This page collects calculated maximum gap near the Fermi level and maximum atomic spin moment for 10 hydrogen interstitials in crystals that contain oxygen. The calculations were carried out in GPAW at the HSE06@PBE level. The crystal structures had been relaxed with PBE before these calculations.

\begin{tabular}{lrrrr}
\hline
crystal & crystal structure & defect & max. gap near the Fermi level (eV) & max. spin moment of an atom (μB) \\
\hline
CaWO4 & I4\_1/a & H interstitial, cell of 25 atoms & 3.7 & 0.667 \\
TaNbO5 & Pm & H interstitial, cell of 29 atoms & 3.4 & 0.262 \\
CdMoSnO6 & P312 & H interstitial, cell of 28 atoms & 3.1 & 0.303 \\
YTaO4 & P2/c & H interstitial, cell of 25 atoms & 4.5 & 0.422 \\
WO3 & P4/nmm & H interstitial, cell of 33 atoms & 1.7 & 0.261 \\
LaYO3 & Cm & H interstitial, cell of 31 atoms & 4.2 & 0.050 \\
Li6ZnO4 & P4\_2/nmc & H interstitial, cell of 45 atoms & 3.8 & 0.159 \\
Mg2PbS3O12 & P6\_3/m & H interstitial, cell of 37 atoms & 4.6 & 0.261 \\
ZrO2 & fluorite & H interstitial, cell of 25 atoms & 2.9 & 0.214 \\
SiO2 & C2 & H interstitial, cell of 25 atoms & 6.5 & 0.264 \\
\hline
\end{tabular}

For the H interstitial in SiO2, a maximum gap near the Fermi level of 6.5 eV is calculated, which is the largest in the table. The smallest maximum gap near the Fermi level is that of the H interstitial in WO3, 1.7 eV. No clear relation between maximum atomic spin moment and maximum gap near the Fermi level is seen in this table. The maximum atomic spin moment of the H interstitial in WO3, 0.261 μB, is close to that of the H interstitial in SiO2, 0.264 μB. The maximum gap near the Fermi level, however, is 1.7 eV for the H interstitial in WO3 and 6.5 eV for the H interstitial in SiO2.